This table gathers calculated values of elastic constant C33 and Young's modulus for 18 crystals that contain bismuth. The calculations used PET-MAD-S 1.6 and were run in UPET 0.3.1.

| crystal | structure | C33 (GPa) | Young's modulus (GPa) |
|---|---|---|---|
| CsZnBi | P4/nmm | 17.9 | 24 |
| Cs2CuBiBr6 | P4/mmm | 39.8 | 30 |
| Ge2BiSb3Te8 | R3m | 58.0 | 39 |
| TlBiTeSe | R3m | 35.4 | 40 |
| Ba4BiSb | I4mm | 61.8 | 41 |
| Ca4AlBi | P4mm | 67.4 | 42 |
| GaInBiP | P3m1 | 93.2 | 46 |
| AlIn2Bi3 | P3m1 | 73.6 | 51 |
| BaAgBi | P6_3/mmc | 52.3 | 61 |
| Al4Bi3As | P-4m2 | 76.4 | 73 |
| Bi2SeO2 | I4/mmm | 118.5 | 78 |
| BaSrHf2Pt4Bi4 | R3m | 82.5 | 78 |
| Na2VBiO6 | R3 | 93.1 | 95 |
| Zr5Bi4 | P6_3/mcm | 160.4 | 104 |
| Zr2Rh2BiSb | R3m | 203.4 | 141 |
| Nb2Ge2BiSb | P4mm | 222.2 | 191 |
| Mg4Bi2O9 | P-3c1 | 238.9 | 198 |
| Li2NbBiO6 | R3 | 236.0 | 204 |

As a general tendency, the elastic constant C33 is higher in crystals whose Young's modulus is higher. The trend does not hold for BaAgBi and Ca4AlBi. Although BaAgBi has the higher Young's modulus (61 GPa versus 42 GPa), its elastic constant C33 of 52.3 GPa is lower than the 67.4 GPa of Ca4AlBi.